Calculated maximum shift of a host atom and gap between filled and empty levels for point defects in crystals that contain zinc

For 11 point defects in crystals that contain zinc, the maximum shift of a host atom and gap between filled and empty levels were calculated with PBEsol, using VASP, and the results are collected in the following table.

| crystal | crystal structure | defect | max. shift of a host atom (Å) | gap between filled and empty levels (eV) |
|---|---|---|---|---|
| ZnCdTe2 | R3m | Te interstitial, −3% biaxial strain in the (0001) plane, cell of 29 atoms | 2.0 | 0.7 |
| MgZn3O4 | P3m1 | Mg interstitial, cell of 33 atoms | 0.5 | 0.0 |
| Mg4ZnCdO6 | P2/m | O vacancy (site 3 of 4), cell of 23 atoms | 0.0 | 0.3 |
| ZnAlInO4 | Imma | Zn vacancy, cell of 27 atoms | 0.2 | 0.0 |
| MgZnS2 | P-4m2 | Zn vacancy, +1.5% biaxial strain in the (001) plane, cell of 31 atoms | 0.1 | 0.0 |
| Zn2SeS | R3m | Se-on-S antisite (site 2 of 2), cell of 32 atoms | 0.1 | 1.4 |
| ZnGaTlO4 | R3m | O vacancy (next to 1 Zn), cell of 27 atoms | 0.7 | 1.2 |
| ZnCdSiO4 | I2_12_12_1 | O vacancy (site 1 of 2), cell of 27 atoms | 0.6 | 2.1 |
| MgZnSe2 | R3m | Se vacancy (next to 3 Mg and 1 Zn), cell of 27 atoms | 0.6 | 1.6 |
| ZnTe | zinc blende | Te-on-Zn antisite, cell of 32 atoms | 0.4 | 0.9 |
| MgZnSeS | P3m1 | Se-on-S antisite (site 3 of 3), cell of 48 atoms | 0.1 | 1.8 |

The 3 crystals that contain selenium have a mean gap between filled and empty levels of 1.6 eV, while the others have one of 0.7 eV. Sorting the crystals by gap between filled and empty levels gives no recognizable order in the maximum shift of a host atom.